We calculated the formation energy and minimum direct gap of 9 crystals of three elements with revPBE in SIESTA 5.4.2. The table collects the results. Unlike the other columns, the mean atomic mass follows directly from the formula.

| crystal | structure | formation energy (eV/atom) | mean atomic mass (u) | minimum direct gap (eV) |
|---|---|---|---|---|
| SnSiO4 | Cmmm | −1.706 | 35.1 | 1.24 |
| ZnHgS2 | P3m1 | −0.456 | 82.5 | 0.56 |
| GaInN2 | P3m1 | −0.116 | 53.1 | 0.18 |
| HfGeO4 | I4_1/a | −2.464 | 52.5 | 3.75 |
| HfTiO4 | P-4m2 | −3.060 | 48.4 | 2.37 |
| Hf3SnO8 | I-42m | −2.923 | 65.2 | 3.34 |
| CsAuF2 | R-3m | −1.519 | 92.0 | 0.69 |
| ScAlN2 | P3m1 | −1.532 | 25.0 | 3.24 |
| CsCuF2 | R-3m | −1.748 | 58.6 | 0.65 |

Crystals with a higher formation energy tend to have a smaller minimum direct gap. One exception is HfGeO4, whose formation energy (−2.464 eV/atom) is higher than that of HfTiO4 (−3.060 eV/atom) while its minimum direct gap (3.75 eV) is larger than that of HfTiO4 (2.37 eV). HfGeO4 has the largest minimum direct gap in the table (3.75 eV), and GaInN2 has the smallest minimum direct gap (0.18 eV). For the 3 crystals that contain hafnium, the mean minimum direct gap is 3.15 eV, compared with 1.09 eV for the rest.